Computed values of volume per atom, density of states near the Fermi level and formation energy across crystals of space group R3m

For 17 crystals of space group R3m, the volume per atom, density of states near the Fermi level and formation energy were calculated with PBE using VASP. The results are collected in the following table.

| crystal | volume per atom (Å³) | DOS within 0.2 eV of the Fermi level (states/eV per atom) | formation energy (eV/atom) |
|---|---|---|---|
| TaNb2WC4 | 11.05 | 0.35 | -0.42 |
| Mo3N2 | 11.32 | 0.54 | -0.20 |
| Ga2Sb3AsP4 | 29.31 | 0.17 | 0.06 |
| CdSnO2 | 17.18 | 0.15 | -0.99 |
| SrAg4TeC | 21.53 | 0.26 | 0.26 |
| Hf2Ti2NbN5 | 10.69 | 0.37 | -1.58 |
| Co3Sn2SeS | 16.25 | 0.48 | -0.28 |
| CoNi2Pd | 12.19 | 1.34 | 0.07 |
| InAuTe2 | 34.77 | 0.24 | -0.22 |
| ZrWMoC2 | 12.97 | 0.67 | -0.20 |
| TaNb2WGe4 | 17.96 | 0.57 | 0.19 |
| Li2Cd4AuPt | 18.38 | 0.29 | -0.31 |
| AlIn4As3N2 | 22.49 | 0.17 | 0.09 |
| Ni3Cu3Sn2 | 13.76 | 0.48 | -0.05 |
| TaAlSiC | 13.32 | 0.27 | -0.20 |
| GeSn2Pb2 | 36.85 | 0.21 | 0.16 |
| MgSnTeC | 23.40 | 0.18 | 0.29 |

As a rule, the crystals whose volume per atom is larger are those whose density of states near the Fermi level is lower. The tendency is not without exceptions. One departure from the trend concerns InAuTe2 and CdSnO2. With a volume per atom of 34.77 Å³, InAuTe2 lies above CdSnO2 at 17.18 Å³, but its density of states near the Fermi level, 0.24 states/eV per atom, is higher than that of CdSnO2, 0.15 states/eV per atom. Averaged over the 3 crystals that contain tellurium, the volume per atom is 26.57 Å³. For the others, the average is 17.41 Å³.